# Electronic permittivity, birefringence and band gap for a set of crystals that contain oxygen

In the table below are the electronic permittivity, birefringence and band gap of 8 crystals that contain oxygen. These values were not taken from elsewhere but calculated by us with PBE in Quantum ESPRESSO 7.5. The geometries entering these calculations come from an earlier relaxation with PBEsol. Unlike the other columns, the mean atomic mass was not calculated but taken from the formula of each crystal.

| crystal | structure | electronic relative permittivity | birefringence, extraordinary less ordinary index | band gap (eV) | mean atomic mass (u) |
|---|---|---|---|---|---|
| Ba2YTaO6 | Fm-3m | 4.608 | 0.000 | 3.527 | 64.1 |
| SrHfO3 | cubic perovskite | 4.309 | 0.000 | 3.870 | 62.8 |
| PbTiO3 | P4mm | 7.019 | -0.107 | 1.740 | 60.6 |
| BaCaZrHfO6 | F-43m | 4.609 | 0.000 | 3.518 | 54.3 |
| AlAgO2 | P6_3/mmc | 5.836 | -0.157 | 1.608 | 41.7 |
| SrNb2O6 | P4/mmm | 5.984 | -0.024 | 1.568 | 41.0 |
| NaLiNb2O6 | R3 | 5.285 | -0.059 | 3.186 | 31.2 |
| TiO2 | I4_1/amd | 6.590 | -0.112 | 2.149 | 26.6 |

On the whole, crystals with a higher birefringence tend to have a lower electronic permittivity, although the trend is not without exceptions. Against this trend, PbTiO3 combines a higher birefringence than AlAgO2 (-0.107 versus -0.157) with an electronic permittivity that is higher (7.019 versus 5.836).